### Calculated elastic constant C33 and longitudinal speed of sound of crystals that contain zirconium

Calculations with MACE-MPA-0 in MACE 0.3.16 give the elastic constant C33 and longitudinal speed of sound of the 8 crystals that contain zirconium listed below.

<table>
<tr><th>crystal</th><th>structure</th><th>C33 (GPa)</th><th>longitudinal speed of sound (km/s)</th></tr>
<tr><td>ZrVCN</td><td>P4/mmm</td><td>522.09</td><td>8.47</td></tr>
<tr><td>Zr2CO</td><td>R-3m</td><td>385.06</td><td>7.23</td></tr>
<tr><td>ZrNbSiC</td><td>R3m</td><td>186.57</td><td>6.14</td></tr>
<tr><td>ZrHf2NbO8</td><td>P-42m</td><td>321.10</td><td>5.77</td></tr>
<tr><td>Zr2Hf2N3</td><td>R3m</td><td>347.87</td><td>5.75</td></tr>
<tr><td>Zr4NiPt3Ge4</td><td>R3m</td><td>263.46</td><td>5.06</td></tr>
<tr><td>ZrHfSiGe</td><td>P4/mmm</td><td>272.23</td><td>4.89</td></tr>
<tr><td>ZrHgS3</td><td>R-3c</td><td>85.21</td><td>4.40</td></tr>
</table>

ZrVCN has the highest elastic constant C33 in the table, 522.09 GPa, and ZrHgS3 has the lowest, at 85.21 GPa. The longitudinal speed of sound and the elastic constant C33 tend to rise together: a higher longitudinal speed of sound usually comes with a higher elastic constant C33. ZrNbSiC and Zr2Hf2N3 go against the tendency. With 6.14 km/s against 5.75 km/s, the longitudinal speed of sound of ZrNbSiC is higher, while its elastic constant C33, 186.57 GPa, is lower than that of Zr2Hf2N3, 347.87 GPa.